**Calculated minimum optical phonon frequency and minimum direct gap for crystals that contain bromine**

For 9 crystals that contain bromine, the minimum optical phonon frequency and minimum direct gap were calculated at the PBEsol level using GPAW 26.7.0. The results are collected in the following table.

```
crystal	min. optical phonon at Γ (cm⁻¹)	minimum direct gap (eV)
Rb3I2Br (P4/mmm)	27.33	3.5
RbPbI2Br (P4/mmm)	-32.01	1.1
K3I2Br (P4/mmm)	26.09	3.5
Ag3IBr2 (I4/mmm)	24.22	2.4
LiCuBrCl (P3m1)	34.36	1.3
Sr2H2BrCl (P4mm)	90.71	3.7
RbK5Br6 (C2/m)	54.33	4.3
KInBr2 (P-3m1)	38.84	2.5
Cs2SiI5Br (I4mm)	17.63	0.2
```

The minimum direct gap ranges from 0.2 eV for Cs2SiI5Br to 4.3 eV for RbK5Br6. In general, the higher the minimum optical phonon frequency, the larger the minimum direct gap, although the trend is not strict. The trend does not hold for every pair. LiCuBrCl has the higher minimum optical phonon frequency (34.36 cm⁻¹ against 26.09 cm⁻¹), yet its minimum direct gap is smaller than that of K3I2Br (1.3 eV against 3.5 eV). The mean minimum direct gap is 3.4 eV over the 3 crystals that contain potassium and 2.0 eV over the rest. A phonon frequency reported as negative in the table is an imaginary frequency. We conclude that the structure cannot be stable in the form considered.